The table holds calculated effective hole mass and volume per atom for 11 crystals of three elements. The method was PBEsol, and the program was VASP.

```
crystal           hole mass (mₑ)  volume per atom (Å³)
Zn5Cd3S8 (Cm)              0.395                  21.2
GaAl3As4 (Cc)              0.190                  22.9
Zn3WN4 (Pmc2_1)            1.389                  12.4
HfTiS4 (Pmmn)              0.314                  21.9
Al2Ga3N5 (R3m)             0.545                  11.0
Li9Sb2As (Cmcm)            0.451                  18.1
AlIn3N4 (Cm)               0.175                  14.1
Ti3PbO8 (Cmmm)             1.938                  11.2
Be4Te3Se (P-43m)           0.287                  20.8
Ga4Te3Se3 (C2)             0.280                  27.7
PbTiO3 (Amm2)              0.449                  12.3
```

The effective hole mass and the volume per atom mostly move in opposite ways. A crystal with a larger effective hole mass usually has a smaller volume per atom. Compare HfTiS4 and AlIn3N4. The effective hole mass is larger for HfTiS4, 0.314 mₑ against 0.175 mₑ. Still, the volume per atom of HfTiS4 is larger, 21.9 Å³ against 14.1 Å³. Of all the crystals, Ga4Te3Se3 has the largest volume per atom. It is 27.7 Å³. At the other end stands Al2Ga3N5, with 11.0 Å³. Take the 3 crystals that contain nitrogen. Their volume per atom is 12.5 Å³ on average. The remaining crystals average 19.5 Å³.